Mean nearest-neighbour distance and surface energy of films with (100) faces

The table lists 10 films with (100) faces. For each, it gives the mean nearest-neighbour distance and surface energy. All values were calculated with rigid-ion Morse in LAMMPS.

| crystal | crystal structure | film | mean nearest-neighbour distance (Å) | surface energy (J/m²) |
|---|---|---|---|---|
| SnO2(100) | Pbcn | 4.8 Å | 1.95 | 2.624 |
| SnSiO4(100) | Pmn2_1 | 4.4 Å | 1.70 | 2.106 |
| ZrO2(100) | Pca2_1 | 7.8 Å | 2.05 | 2.106 |
| GeO2(100) | P4_2/mnm | 8.8 Å | 1.82 | 2.099 |
| BaCaZr2O6(100) | Imm2 | 8.8 Å | 2.16 | 2.006 |
| MgZnO2(100) | Pmmn | 6.0 Å | 2.00 | 1.963 |
| TiSiO4(100) | Cmmm | 6.2 Å | 1.74 | 1.756 |
| Sr2TiSnO6(100) | P4/mbm | 8.5 Å | 2.04 | 1.636 |
| ZnSnO3(100) | C2/m | 18.9 Å | 1.96 | 1.030 |
| ZrTiO4(100) | Pmn2_1 | 7.8 Å | 1.85 | 0.900 |

The top value of the mean nearest-neighbour distance belongs to BaCaZr2O6(100): 2.16 Å. The bottom value belongs to SnSiO4(100): 1.70 Å. The surface energy and the mean nearest-neighbour distance show no clear relation in this table.